We calculated the formation energy, lattice parameter a and density of 8 crystals of space group P3m1 that contain bismuth with PET-OMAD-S, running UPET, and the values are set out in the table below. Unlike the other columns, the mean atomic mass was not calculated but taken from the chemical formula. These calculations said nothing about whether all the crystals could actually be made, and several existed only on paper.

| crystal | mean atomic mass (u) | formation energy (eV/atom) | a (Å) | density (g/cm³) |
|---|---|---|---|---|
| AuBiTe2 | 165.29 | 0.0808 | 4.661 | 7.7 |
| In2CuAu3SnBi2 | 157.86 | -0.0473 | 4.563 | 11.0 |
| AuBiSe2 | 140.97 | 0.0096 | 4.409 | 7.9 |
| Ga2InBi2Sb | 132.33 | 0.0129 | 4.518 | 6.7 |
| InBiS | 118.62 | -0.1970 | 3.704 | 7.9 |
| InBiS2 | 96.98 | -0.1184 | 4.560 | 4.3 |
| AlBiAsP | 85.46 | -0.0095 | 4.003 | 5.2 |
| Al4Bi2SbP | 84.83 | -0.0359 | 4.270 | 5.0 |

Of all the crystals listed, AuBiTe2 had the largest lattice parameter a and InBiS the smallest. In most cases, a crystal with a larger lattice parameter a than another also had a higher mean atomic mass. This did not hold for InBiS2 and AuBiSe2. The lattice parameter a of InBiS2 was larger (4.560 Å against 4.409 Å), while its mean atomic mass was lower (96.98 u against 140.97 u). The lattice parameter a of In2CuAu3SnBi2, 4.563 Å, lay close to that of InBiS2, 4.560 Å. Their mean atomic mass, on the other hand, was clearly different: 157.86 u against 96.98 u.